## Computed minimum direct gap and ionisation energy, films with (110) faces

This table holds the minimum direct gap and ionisation energy of 6 films with (110) faces, calculated with MS2 in GPAW. I did not relax the structures with the method used for these numbers. They were relaxed with r2SCAN first.

| crystal | crystal structure | film | minimum direct gap (eV) | ionisation energy (eV) |
|---|---|---|---|---|
| LiCl(110) | rock salt | 5.4 Å | 5.14 | 6.575 |
| Li2Se(110) | antifluorite | 8.5 Å | 3.69 | 5.426 |
| AlN(110) | zinc blende | 10.8 Å | 3.07 | 5.612 |
| LiGaSe2(110) | I-42d | 10.4 Å | 2.83 | 6.245 |
| SnC(110) | zinc blende | 9.0 Å, H-capped | 1.84 | 4.656 |
| TiRhAs(110) | half-Heusler | 4.1 Å | 0.51 | 4.218 |

As a rule in this table, a higher ionisation energy goes together with a larger minimum direct gap. LiGaSe2(110) and Li2Se(110) go against this. LiGaSe2(110) has the higher ionisation energy of the two, 6.245 eV compared with 5.426 eV, but its minimum direct gap, 2.83 eV, is smaller than the 3.69 eV of Li2Se(110). The ionisation energy ranges from 4.218 eV for TiRhAs(110) to 6.575 eV for LiCl(110).